For this part of the report, 9 crystals that contain yttrium were calculated with rSCAN in GPAW, and their effective hole mass, effective electron mass, volume per atom and density are given in the table.

| crystal | hole mass (mₑ) | electron mass (mₑ) | volume per atom (Å³) | density (g/cm³) |
|---|---|---|---|---|
| YInSi2O7 (C2) | 2.5 | 0.5 | 12.441 | 4.51 |
| YAlN2 (P3m1) | 1.9 | 0.3 | 14.149 | 4.22 |
| YGaN2 (P-4m2) | 1.4 | 0.2 | 14.669 | 5.28 |
| YAlAs2 (P3m1) | 1.3 | 0.1 | 28.146 | 3.92 |
| YAlP2 (P3m1) | 1.2 | 0.6 | 25.543 | 2.89 |
| YGaO3 (P6_3/mmc) | 1.2 | 0.4 | 12.399 | 5.53 |
| YGaO3 (R-3c) | 1.2 | 0.5 | 11.059 | 6.20 |
| YGaO3 (cubic perovskite) | 0.8 | 0.5 | 11.160 | 6.15 |
| KYS2 (R-3m) | 0.6 | 0.6 | 25.689 | 3.10 |

Crystals with a higher density tended to have a smaller volume per atom. YAlAs2 and YAlP2 went against this. With 3.92 g/cm³, YAlAs2 had a higher density than YAlP2, which had 2.89 g/cm³. Even so, the volume per atom of YAlAs2, 28.146 Å³, was larger than that of YAlP2, 25.543 Å³. Although YAlAs2 had the larger volume per atom, it was denser than YAlP2 because its atoms were heavier on average, 66 u against 44 u. The series YAlN2 14.149 Å³, YAlP2 25.543 Å³, YAlAs2 28.146 Å³ replaced one element by the member below it in the same group, and each replacement raised the volume per atom. Splitting the table into the 4 crystals that contain oxygen and the rest gave a mean volume per atom of 11.765 Å³ for the first group and 21.639 Å³ for the second.